# Calculated mean nearest-neighbour distance and band gap of crystals that contain copper

For 12 crystals that contain copper, the table gives the mean nearest-neighbour distance and band gap as we calculate them with GFN1-xTB, using tblite 0.8.0. The column of mean atomic masses needs no calculation, since the formula fixes it.

```json
[
  {"crystal": "LiTi4CuS8", "structure": "F-43m", "mean atomic mass (u)": 37.0, "mean nearest-neighbour distance (Å)": 2.3226, "band gap (eV)": 0.0},
  {"crystal": "Ti2CuS4", "structure": "spinel", "mean atomic mass (u)": 41.1, "mean nearest-neighbour distance (Å)": 2.3580, "band gap (eV)": 0.0},
  {"crystal": "Cu3AgCl4", "structure": "P-43m", "mean atomic mass (u)": 55.0, "mean nearest-neighbour distance (Å)": 2.4130, "band gap (eV)": 1.7},
  {"crystal": "Cu5Br4F", "structure": "I4/mmm", "mean atomic mass (u)": 65.6, "mean nearest-neighbour distance (Å)": 2.4517, "band gap (eV)": 0.6},
  {"crystal": "CuBr", "structure": "zinc blende", "mean atomic mass (u)": 71.7, "mean nearest-neighbour distance (Å)": 2.5153, "band gap (eV)": 2.2},
  {"crystal": "CuAgBr2", "structure": "R3m", "mean atomic mass (u)": 82.8, "mean nearest-neighbour distance (Å)": 2.5592, "band gap (eV)": 2.1},
  {"crystal": "CuAg3Br4", "structure": "P-43m", "mean atomic mass (u)": 88.3, "mean nearest-neighbour distance (Å)": 2.5958, "band gap (eV)": 2.3},
  {"crystal": "Cu3I2Br", "structure": "Imm2", "mean atomic mass (u)": 87.4, "mean nearest-neighbour distance (Å)": 2.5994, "band gap (eV)": 2.5},
  {"crystal": "CuCl2", "structure": "fluorite", "mean atomic mass (u)": 44.8, "mean nearest-neighbour distance (Å)": 2.6425, "band gap (eV)": 0.0},
  {"crystal": "Cd2Cu3AgI8", "structure": "C2", "mean atomic mass (u)": 109.9, "mean nearest-neighbour distance (Å)": 2.7092, "band gap (eV)": 2.6},
  {"crystal": "CuAgHgI4", "structure": "P222", "mean atomic mass (u)": 125.7, "mean nearest-neighbour distance (Å)": 2.7300, "band gap (eV)": 2.9},
  {"crystal": "CuAg3I4", "structure": "P-43m", "mean atomic mass (u)": 111.8, "mean nearest-neighbour distance (Å)": 2.7534, "band gap (eV)": 2.7}
]
```

In most cases, a higher mean atomic mass goes with a larger band gap. The tendency does not hold for Cu5Br4F and Cu3AgCl4. Although Cu5Br4F has the higher mean atomic mass of the two, 65.6 u against 55.0 u, its band gap of 0.6 eV is smaller than the 1.7 eV of Cu3AgCl4. We split the table into the 4 crystals that contain iodine and the others. The mean band gap is 2.7 eV for the first group and 1.1 eV for the second.